Below are band gaps of 6 crystals of space group P2_1/c. None of the values is measured. They were computed in CP2K 2026.2 with PBEsol. The structures were relaxed beforehand with r2SCAN. Mean atomic mass is derived from the formula. It is not an output of the calculations. PBEsol band gaps usually come out smaller than measured ones.

```
crystal,mean atomic mass (u),band gap (eV)
SiGeO4,27.45,2.940
LuScAl2O6,36.99,2.936
ZrO2,41.07,3.574
LuScAl2S6,46.62,0.839
LuScAl2Se6,74.77,0.459
AuP2,86.31,0.000
```

The band gap spans from 0.000 eV for AuP2 to 3.574 eV for ZrO2. The trend is negative. A larger band gap usually comes with a lower mean atomic mass. Not every pair fits. For ZrO2, the band gap is 3.574 eV, larger than the 2.940 eV of SiGeO4. Its mean atomic mass of 41.07 u is higher than the 27.45 u of SiGeO4.